For this part of the report we calculated the defect formation energy, maximum shift of a host atom and outward shift of the neighbours of 10 point defects in crystals that contain oxygen using SevenNet-0 in SevenNet, and the results are collected in the table.

| crystal | crystal structure | defect | defect formation energy (eV) | max. shift of a host atom (Å) | mean outward shift of neighbours (Å) |
|---|---|---|---|---|---|
| ZnGa2O4 | spinel | Ga-on-Zn antisite, cell of 28 atoms | 0.391 | 0.07 | −0.071 |
| NaRhO2 | R-3m | O vacancy, cell of 27 atoms | 2.981 | 0.07 | 0.040 |
| AlGa3O6 | R3 | Ga-on-Al antisite, cell of 40 atoms | 3.015 | 0.07 | 0.055 |
| Na6BrClO2 | Fm-3m | Br vacancy, cell of 39 atoms | 3.233 | 0.08 | 0.077 |
| Sc2GaInO6 | R3 | O vacancy (site 2 of 2), cell of 39 atoms | 4.383 | 0.42 | 0.012 |
| MgZn3O4 | Pm-3m | O vacancy (next to 6 Zn), cell of 31 atoms | 4.457 | 0.12 | −0.120 |
| AlInO3 | R32 | O vacancy (2-fold site), cell of 39 atoms | 4.744 | 0.34 | 0.341 |
| LaYO3 | P3m1 | O vacancy (site 3 of 9), cell of 44 atoms | 5.157 | 0.51 | −0.164 |
| MgSb2O6 | P4_2/mnm | Sb-on-Mg antisite, cell of 36 atoms | 5.707 | 0.15 | 0.103 |
| BaZrO3 | P4/mmm | O vacancy (site 1 of 2), +1.5% biaxial strain in the (001) plane, cell of 29 atoms | 6.309 | 0.14 | 0.056 |

- The defect formation energy ranges from 0.391 eV for the Ga-on-Zn antisite in ZnGa2O4 up to 6.309 eV for the O vacancy in BaZrO3.
- Most of the time, the crystals whose defect formation energy is higher are also the ones whose maximum shift of a host atom is larger.
- This does not hold for the O vacancy in BaZrO3 and the O vacancy in Sc2GaInO6, though: the defect formation energy of the O vacancy in BaZrO3 is higher (6.309 eV compared with 4.383 eV), yet its maximum shift of a host atom is smaller than that of the O vacancy in Sc2GaInO6 (0.14 Å compared with 0.42 Å).

All defects here are neutral. Their energies are given for atoms exchanged with the pure elements.